Calculated mean nearest-neighbour distance and density of states near the Fermi level of crystals that contain titanium

Each row gives one of 10 crystals that contain titanium. The columns hold the mean nearest-neighbour distance and density of states near the Fermi level, as calculated with rev-vdW-DF2 in CP2K.

```
crystal	structure	mean nearest-neighbour distance (Å)	DOS within 0.2 eV of the Fermi level (states/eV per atom)
Ti2AlMo	Heusler	2.74	0.708
TiTaW2	Cmm2	2.73	1.133
TiCu2AgW	I4mm	2.70	0.887
HfTiSi3Ge	C2	2.62	0.346
TiReTe2S2	P3m1	2.54	0.821
TiSnS4	P2/m	2.48	0.193
TiSeS	C2/m	2.46	0.190
ZrTiC2	R-3m	2.25	0.153
ZrTi2C3	P-3m1	2.21	0.150
LiTiO2	R-3m	2.07	0.428
```

TiTaW2 has the highest density of states near the Fermi level in the table, at 1.133 states/eV per atom. ZrTi2C3 has the lowest, at 0.150 states/eV per atom. A larger mean nearest-neighbour distance usually goes with a higher density of states near the Fermi level here. This is a tendency, not a strict rule. Compare TiSeS with LiTiO2. The mean nearest-neighbour distance of TiSeS is larger, at 2.46 Å versus 2.07 Å. Its density of states near the Fermi level, at 0.190 states/eV per atom versus 0.428 states/eV per atom, is lower all the same. Ti2AlMo and TiTaW2 have nearly the same mean nearest-neighbour distance, at 2.74 Å and 2.73 Å. Their density of states near the Fermi level differs clearly, at 0.708 states/eV per atom and 1.133 states/eV per atom.